Table of distance to the site's neighbours, change in volume per atom and substitution energy for gallium-doped crystals

Listed here are 8 gallium-doped crystals together with their distance to the site's neighbours, change in volume per atom and substitution energy, which were obtained from SevenNet-l3i5 calculations in SevenNet 0.13.0.

<table>
<tr><th>crystal</th><th>crystal structure</th><th>defect</th><th>mean distance to neighbours (Å)</th><th>change in volume (%)</th><th>substitution energy (eV)</th></tr>
<tr><td>BeCo</td><td>CsCl type</td><td>Ga-doped, cell of 32 atoms</td><td>2.343</td><td>3.091</td><td>0.58</td></tr>
<tr><td>Al3AsP2</td><td>P3m1</td><td>Ga-doped, cell of 24 atoms</td><td>2.413</td><td>-0.002</td><td>0.44</td></tr>
<tr><td>LiH</td><td>rock salt</td><td>Ga-doped, cell of 54 atoms</td><td>2.046</td><td>-1.020</td><td>1.93</td></tr>
<tr><td>Co3NiB2</td><td>Cmmm</td><td>Ga-doped, cell of 36 atoms</td><td>2.527</td><td>1.213</td><td>-0.10</td></tr>
<tr><td>Mg4ZnO5</td><td>R-3m</td><td>Ga-doped, cell of 40 atoms</td><td>2.161</td><td>1.091</td><td>1.27</td></tr>
<tr><td>LiPd7</td><td>Fm-3m</td><td>Ga-doped, cell of 32 atoms</td><td>2.756</td><td>0.086</td><td>-0.81</td></tr>
<tr><td>MnPt3</td><td>Cu3Au type</td><td>Ga-doped, cell of 32 atoms</td><td>2.784</td><td>0.176</td><td>-0.13</td></tr>
<tr><td>SiC</td><td>wurtzite</td><td>Ga-doped, −0.75% biaxial strain in the (0001) plane, cell of 36 atoms</td><td>2.010</td><td>0.333</td><td>1.67</td></tr>
</table>

Of all entries, Ga-doped LiH has the smallest change in volume per atom at -1.020 %, whereas Ga-doped BeCo reaches 3.091 %, the largest change in volume per atom listed. Here the substitution energy and the change in volume per atom appear to be largely unrelated. All defects are treated as neutral. Their energies are given for atoms exchanged with the pure elements.